Density of states near the Fermi level, bulk modulus, maximum zone-centre phonon frequency without LO shift and minimum optical phonon frequency computed for crystals of space group Fmm2

For 13 crystals of space group Fmm2, the table reports density of states near the Fermi level, bulk modulus, maximum zone-centre phonon frequency without LO shift and minimum optical phonon frequency as obtained from calculations with PBEsol. These calculations were carried out in the unnamed code.

\begin{tabular}{lrrrr}
\hline
crystal & DOS within 0.2 eV of the Fermi level (states/eV per atom) & bulk modulus (GPa) & max. phonon at Γ, no LO shift (cm⁻¹) & min. optical phonon at Γ (cm⁻¹) \\
\hline
W2MoSi4Ge2 & 0.123 & 214 & 417.00 & 121 \\
ZnCu2PbSe2S2 & 0.310 & 67 & 295.35 & 58 \\
AlCu2Sn3 & 0.369 & 81 & 180.48 & 71 \\
CrW3C2N2 & 0.378 & 391 & 731.98 & 162 \\
TaW3Mo & 0.423 & 289 & 236.91 & 75 \\
Co2Sn3Pb & 0.548 & 109 & 212.27 & 91 \\
HfTa3Si2 & 0.565 & 205 & 417.96 & 108 \\
Ta3NbSi2 & 0.591 & 222 & 434.94 & 111 \\
TiTa3Si2 & 0.610 & 208 & 443.56 & 114 \\
ZrTa2NbSi2 & 0.619 & 195 & 418.39 & 115 \\
ZrTa2MoSi2 & 0.629 & 205 & 429.05 & 113 \\
Ti3MoSi2 & 0.761 & 174 & 465.06 & 164 \\
V3WSi2 & 1.026 & 224 & 521.73 & 125 \\
\hline
\end{tabular}

Crystals with a higher minimum optical phonon frequency tend to have a higher maximum zone-centre phonon frequency without LO shift. The trend does not hold for W2MoSi4Ge2 relative to Ta3NbSi2. The minimum optical phonon frequency is higher for W2MoSi4Ge2 (121 cm⁻¹) than for Ta3NbSi2 (111 cm⁻¹). The maximum zone-centre phonon frequency without LO shift of W2MoSi4Ge2 (417.00 cm⁻¹) is nonetheless lower than that of Ta3NbSi2 (434.94 cm⁻¹).